The following table gives the density of states near the Fermi level, band gap and lattice parameter a for 7 crystals of space group P-4m2 that contain phosphorus. These values come from r2SCAN calculations carried out in VASP.

```
crystal    DOS within 0.2 eV of the Fermi level (states/eV per atom)  band gap (eV)  a (Å)
GaSbP2                                                          0.43           0.00   3.93
Th2SbPTe2                                                       0.30           0.00   4.34
CdPbP2                                                          0.07           0.00   4.24
Th2AsPTe2                                                       0.25           0.00   4.31
AlSb3P4                                                         0.32           0.00   3.86
In3BP2N2                                                        0.10           0.00   3.55
Th2BiPTe2                                                       0.38           0.00   4.37
```

The lattice parameter a and the density of states near the Fermi level show no clear relation in this set. In the series Th2AsPTe2 4.31 Å, Th2SbPTe2 4.34 Å, Th2BiPTe2 4.37 Å, the lattice parameter a rises at each step down the group.